The table below holds the volume per atom, band gap and formation energy of 13 crystals that contain silicon, obtained from PBE+D3(BJ) calculations performed in VASP. PBE+D3(BJ) tends to underestimate band gaps relative to experiment.

\begin{tabular}{lrrrr}
\hline
crystal & structure & volume per atom (Å³) & band gap (eV) & formation energy (eV/atom) \\
\hline
MgSiO3 & R-3 & 8.835 & 6.095 & -2.8383 \\
Mg4SiSnO8 & F-43m & 10.459 & 3.162 & -2.5987 \\
Li2SiPbO4 & Pmmm & 10.526 & 0.000 & -1.7602 \\
CdSiN2 & R3m & 12.202 & 0.000 & -0.1689 \\
ZrHfSi2O8 & C2/m & 12.450 & 2.695 & -2.9621 \\
Ti2SiO2 & I-4m2 & 15.675 & 0.000 & -1.5462 \\
SiC & P6\_3/mmc & 15.832 & 1.007 & 0.2916 \\
SiS2 & I-42d & 21.184 & 2.881 & -0.7424 \\
SiSn3S8 & P-3m1 & 21.302 & 0.907 & -0.5178 \\
SiSeS & Ima2 & 25.475 & 2.004 & -0.5556 \\
SiSn3Te8 & P-3m1 & 28.948 & 0.000 & -0.0916 \\
HgSiSb2 & R3m & 29.922 & 0.000 & 0.3024 \\
SiGeSb2 & R3m & 31.291 & 0.000 & 0.2874 \\
\hline
\end{tabular}

In most cases, the formation energy is higher where the volume per atom is larger. The trend does not hold for SiS2 and CdSiN2. Although the volume per atom of SiS2 is larger (21.184 Å³ versus 12.202 Å³), its formation energy, −0.7424 eV/atom, is lower than that of CdSiN2, −0.1689 eV/atom. Likewise, SiSeS combines a larger volume per atom than SiC (25.475 Å³ vs. 15.832 Å³) with a lower formation energy (−0.5556 eV/atom vs. 0.2916 eV/atom). A mean formation energy of −2.3411 eV/atom is found for the 5 crystals that contain oxygen, against −0.1494 eV/atom for all others. With 0.3024 eV/atom, HgSiSb2 shows the highest formation energy. ZrHfSi2O8 shows the lowest, with −2.9621 eV/atom. With similar volumes per atom of 15.675 Å³ and 15.832 Å³, Ti2SiO2 and SiC still differ markedly in formation energy: −1.5462 eV/atom against 0.2916 eV/atom.